This table summarises the substitution energy and maximum atomic spin moment of 11 point defects in crystals that contain oxygen. Each value comes from a PBE calculation run in ABINIT.

```
crystal    crystal structure                      defect  substitution energy (eV)  max. spin moment of an atom (μB)
Ba2ZrHfO6             P4/mmm   P-doped, cell of 30 atoms                     7.340                              0.33
Mg4GeSnO8               P3m1  Ag-doped, cell of 28 atoms                     5.950                              0.45
SiO2                  P3_221   N-doped, cell of 27 atoms                     5.149                              0.70
CsHSO4                P2_1/c   P-doped, cell of 28 atoms                     4.920                              0.39
ZrHfSi2O8                I-4  Ga-doped, cell of 24 atoms                     4.672                              0.11
Li2Si2O5                Ccc2   B-doped, cell of 36 atoms                     3.627                              0.55
Si2N2O                Cmc2_1   C-doped, cell of 30 atoms                     3.497                              0.56
ZrHf3O8                P-4m2  Ta-doped, cell of 48 atoms                     3.389                              0.62
LiO                 P6_3/mmc   N-doped, cell of 32 atoms                     3.272                              0.55
ScNbO4                Pmc2_1  Zr-doped, cell of 24 atoms                     0.212                              0.14
NaLiCl2O8               Amm2   S-doped, cell of 24 atoms                    −5.087                              0.21
```

Of the crystals listed, P-doped Ba2ZrHfO6 has the highest substitution energy (7.340 eV) and S-doped NaLiCl2O8 the lowest (−5.087 eV). The substitution energy does not appear to follow the maximum atomic spin moment in any consistent way here. Defect energies are given for neutral defects, with atoms exchanged with the pure elements.